### Maximum gap near the Fermi level and maximum atomic spin moment for a set of point defects in crystals that contain oxygen

We report the maximum gap near the Fermi level and maximum atomic spin moment of 9 point defects in crystals that contain oxygen. The values were obtained from PBEsol calculations in Quantum ESPRESSO 7.5.

| crystal | crystal structure | defect | max. gap near the Fermi level (eV) | max. spin moment of an atom (μB) |
|---|---|---|---|---|
| LaFeBi2O6 | R3 | Fe-on-Bi antisite (site 1 of 2), cell of 30 atoms | 0.65 | 3.725 |
| Ba2TiMnO6 | Fm-3m | Na-doped, cell of 40 atoms | 0.82 | 2.140 |
| GeSn3O8 | Immm | Sn vacancy (site 1 of 2), cell of 23 atoms | 1.00 | 0.534 |
| Sr2HfTiO6 | I4/m | 8.33% N | 1.96 | 0.505 |
| Al2GaInO6 | R3 | 16.7% N | 1.98 | 0.535 |
| ScInSi2O7 | C2 | 4.76% N | 2.06 | 0.469 |
| ZrO2 | P4_2/nmc | Cl-doped, cell of 24 atoms | 3.27 | 0.163 |
| Y2O3 | Ia-3 | H interstitial, cell of 41 atoms | 3.47 | 0.044 |
| LiAlO2 | R-3m | 25% Cd, +1% biaxial strain in the (0001) plane | 4.05 | 0.162 |

In most cases, the crystals with the larger maximum atomic spin moment have the smaller maximum gap near the Fermi level. A departure from this pattern appears for Al2GaInO6 with 16.7% N and the Sn vacancy in GeSn3O8. The maximum atomic spin moment is larger for Al2GaInO6 with 16.7% N (0.535 μB) than for the Sn vacancy in GeSn3O8 (0.534 μB), yet the maximum gap near the Fermi level is larger for Al2GaInO6 with 16.7% N (1.98 eV) than for the Sn vacancy in GeSn3O8 (1.00 eV). Across the table, the maximum gap near the Fermi level spans from 0.65 eV for the Fe-on-Bi antisite in LaFeBi2O6 up to 4.05 eV for LiAlO2 with 25% Cd.